### Calculated distance to the site's neighbours and change in volume per atom of sulfur-doped crystals that contain nitrogen

The distance to the site's neighbours and change in volume per atom of 8 sulfur-doped crystals that contain nitrogen were computed at the SevenNet-0 level with SevenNet. The table below gives the results.

\begin{tabular}{lrrrr}
\hline
crystal & crystal structure & defect & mean distance to neighbours (Å) & change in volume (\%) \\
\hline
Ge5SnN8 & R-3m & S-doped, cell of 28 atoms & 2.37 & 5.5 \\
AlN & P6\_3/mmc & S-doped, cell of 32 atoms & 2.23 & 5.3 \\
Li3N & P6/mmm & S-doped, cell of 32 atoms & 2.32 & 4.7 \\
YSc2AlN4 & Pmmm & S-doped, cell of 32 atoms & 2.45 & 3.0 \\
HfTi4N5 & C2/m & S-doped, cell of 30 atoms & 2.33 & 2.9 \\
Zr6CN3 & R3 & S-doped, cell of 30 atoms & 2.51 & 2.6 \\
Zr2Hf2CN3 & R3m & S-doped, cell of 32 atoms & 2.48 & 2.5 \\
Zr2CN & P4/mmm & S-doped, cell of 32 atoms & 2.50 & 2.5 \\
\hline
\end{tabular}

- S-doped Zr6CN3 had the largest distance to the site's neighbours, at 2.51 Å, and S-doped AlN the smallest, at 2.23 Å.
- Crystals with a larger change in volume per atom mostly had a smaller distance to the site's neighbours.
- S-doped Ge5SnN8 (change in volume per atom 5.5 %, distance to the site's neighbours 2.37 Å) and S-doped Li3N (change in volume per atom 4.7 %, distance to the site's neighbours 2.32 Å) did not fit: the crystal with the larger change in volume per atom had the larger distance to the site's neighbours.